Calculated maximum zone-centre phonon frequency without LO shift, minimum optical phonon frequency, formation energy and volume per atom of crystals of space group P-6m2

For 12 crystals of space group P-6m2, we calculated maximum zone-centre phonon frequency without LO shift, minimum optical phonon frequency, formation energy and volume per atom with MACE-MPA-0, using MACE. The results are given in the following table.

<table>
<tr><th>crystal</th><th>max. phonon at Γ, no LO shift (cm⁻¹)</th><th>min. optical phonon at Γ (cm⁻¹)</th><th>formation energy (eV/atom)</th><th>volume per atom (Å³)</th></tr>
<tr><td>ZnCuO2</td><td>418.1</td><td>124.9</td><td>-1.0084</td><td>11.371</td></tr>
<tr><td>Zr2HfTaN4</td><td>623.2</td><td>86.4</td><td>-1.5775</td><td>11.626</td></tr>
<tr><td>TaNb5N6</td><td>621.3</td><td>79.9</td><td>-1.1035</td><td>10.860</td></tr>
<tr><td>Ti4AlInN2</td><td>512.6</td><td>78.5</td><td>-1.1550</td><td>13.883</td></tr>
<tr><td>WMo7N8</td><td>622.1</td><td>57.9</td><td>-0.3861</td><td>9.936</td></tr>
<tr><td>Hf6AlSiC4</td><td>589.4</td><td>45.6</td><td>-0.8690</td><td>14.931</td></tr>
<tr><td>Nb4As2O</td><td>382.3</td><td>-29.6</td><td>-0.5675</td><td>16.422</td></tr>
<tr><td>Ni2Pd2SiGe</td><td>295.7</td><td>-80.8</td><td>-0.4090</td><td>13.103</td></tr>
<tr><td>NdCoAuSi3</td><td>386.0</td><td>-83.4</td><td>-0.3759</td><td>16.663</td></tr>
<tr><td>PdIrRu2Si2</td><td>353.7</td><td>-128.4</td><td>-0.3342</td><td>13.561</td></tr>
<tr><td>La2AlBiO6</td><td>858.7</td><td>-217.0</td><td>-2.8393</td><td>16.039</td></tr>
<tr><td>MoSnBr2N2</td><td>569.8</td><td>-287.0</td><td>-0.0404</td><td>22.441</td></tr>
</table>

The minimum optical phonon frequency ranges from -287.0 cm⁻¹ for MoSnBr2N2 to 124.9 cm⁻¹ for ZnCuO2. When the crystals are compared pairwise, the one with the higher minimum optical phonon frequency mostly has the smaller volume per atom. Not every pair follows the rule. For Zr2HfTaN4 the minimum optical phonon frequency is 86.4 cm⁻¹ and for WMo7N8 it is 57.9 cm⁻¹, yet the volume per atom of Zr2HfTaN4 (11.626 Å³) is larger than that of WMo7N8 (9.936 Å³). The phonon frequencies below include a sign convention that is worth keeping in mind. An imaginary frequency is written as a negative number, and it shows that the structure is not stable in this form.